### Calculated volume per atom and density of crystals of three elements

For 13 crystals of three elements, the table lists volume per atom and density. These are calculated values, obtained with PBEsol in VASP. Unlike the other values, the mean atomic mass does not depend on the calculations, only on the formula.

| crystal | mean atomic mass (u) | volume per atom (Å³) | density (g/cm³) |
|---|---|---|---|
| Mg2NCl (P-3m1) | 24.5 | 14.44 | 2.8 |
| CaClF (P4/nmm) | 31.5 | 16.69 | 3.1 |
| ScAl15N16 (P3m1) | 21.1 | 10.67 | 3.3 |
| YCuCl4 (I-4) | 49.0 | 21.84 | 3.7 |
| YFeS2 (I222) | 52.2 | 21.69 | 4.0 |
| LiPdF3 (P6_3/mmc) | 34.1 | 13.77 | 4.1 |
| SnSeS (P3m1) | 76.6 | 24.58 | 5.2 |
| Ti2GeC (P6_3/mmc) | 45.1 | 13.01 | 5.8 |
| La2Ga4Cu (I4/mmm) | 88.6 | 24.67 | 6.0 |
| ScWAs3 (cubic perovskite) | 90.7 | 22.59 | 6.7 |
| SnPb3Se4 (Pm-3m) | 132.0 | 27.92 | 7.9 |
| ZrNbN2 (R-3m) | 53.0 | 11.09 | 7.9 |
| Hf2PbN4 (P4/mmm) | 88.6 | 12.58 | 11.7 |

Of all the crystals here, Hf2PbN4 has the highest density (11.7 g/cm³) and Mg2NCl the lowest (2.8 g/cm³). On the whole, crystals with a higher mean atomic mass also have a higher density, though not without exceptions. Take La2Ga4Cu and ZrNbN2, which do not fit: the mean atomic mass of La2Ga4Cu is higher (88.6 u, against 53.0 u for ZrNbN2), whilst its density is lower (6.0 g/cm³, against 7.9 g/cm³). La2Ga4Cu is the less dense of the two even though its atoms are heavier. The reason is that they take up more room, 24.67 Å³ per atom against 11.09 Å³ for ZrNbN2. Compare YFeS2 and ZrNbN2: nearly equal in mean atomic mass (52.2 u, 53.0 u), yet clearly apart in density (4.0 g/cm³, 7.9 g/cm³). Split the table into the 3 crystals that contain chlorine and the rest, and the mean density is 3.2 g/cm³ in the first group and 6.3 g/cm³ in the second.